# Ionisation energy and minimum direct gap of films with (100) faces

Using VASP, the ionisation energy and minimum direct gap were calculated at the r2SCAN level for 6 films with (100) faces, and the values are summarised in the following table.

| crystal | crystal structure | film | ionisation energy (eV) | minimum direct gap (eV) |
|---|---|---|---|---|
| CsRbO2(100) | Imm2 | 6.3 Å | 2.00 | 1.1 |
| SiO2(100) | rutile | 6.3 Å | 9.15 | 5.6 |
| SnO2(100) | Pbcn | 9.5 Å | 8.29 | 1.8 |
| HfSnO4(100) | C2/m | 5.3 Å | 6.24 | 2.5 |
| GaInAs2(100) | Pmn2_1 | 12.4 Å | 5.22 | 1.2 |
| AlIn2SbAs2(100) | Imm2 | 4.3 Å | 5.33 | 1.6 |

Values of the ionisation energy range from 2.00 eV for CsRbO2(100) to 9.15 eV for SiO2(100). The minimum direct gap and the ionisation energy broadly increase together across the table. The comparison of HfSnO4(100) with SnO2(100) runs counter to this trend. Although HfSnO4(100) has the larger minimum direct gap of the two (2.5 eV against 1.8 eV), its ionisation energy is lower (6.24 eV against 8.29 eV).